## C-axis product of resistivity and mean free path, density and lattice parameter a in crystals of space group P4/mmm that contain bismuth

The table holds the c-axis product of resistivity and mean free path, density and lattice parameter a of 6 crystals of space group P4/mmm that contain bismuth. All values are my own calculations with PBEsol, run in VASP.

| crystal | c-axis product of resistivity and mean free path (×10⁻¹⁶ Ω m²) | density (g/cm³) | a (Å) |
|---|---|---|---|
| LiBi | 14.9 | 7.800 | 3.332 |
| AgBi | 11.9 | 11.273 | 3.338 |
| InBi | 11.4 | 9.392 | 3.400 |
| NaBi | 36.2 | 6.929 | 3.400 |
| RbBi | 72.1 | 6.935 | 3.496 |
| BaPd2Bi2 | 18.1 | 9.581 | 4.586 |

The largest c-axis product of resistivity and mean free path here belongs to RbBi, at 72.1 ×10⁻¹⁶ Ω m². At the other end is InBi, with 11.4 ×10⁻¹⁶ Ω m². As a rule, a higher density goes with a smaller c-axis product of resistivity and mean free path in this table.

Compare AgBi with InBi: the first has the higher density (11.273 g/cm³ against 9.392 g/cm³) and still the larger c-axis product of resistivity and mean free path (11.9 ×10⁻¹⁶ Ω m² against 11.4 ×10⁻¹⁶ Ω m²). A similar density does not mean a similar c-axis product of resistivity and mean free path here: NaBi has 6.929 g/cm³ and 36.2 ×10⁻¹⁶ Ω m², RbBi has 6.935 g/cm³ and 72.1 ×10⁻¹⁶ Ω m².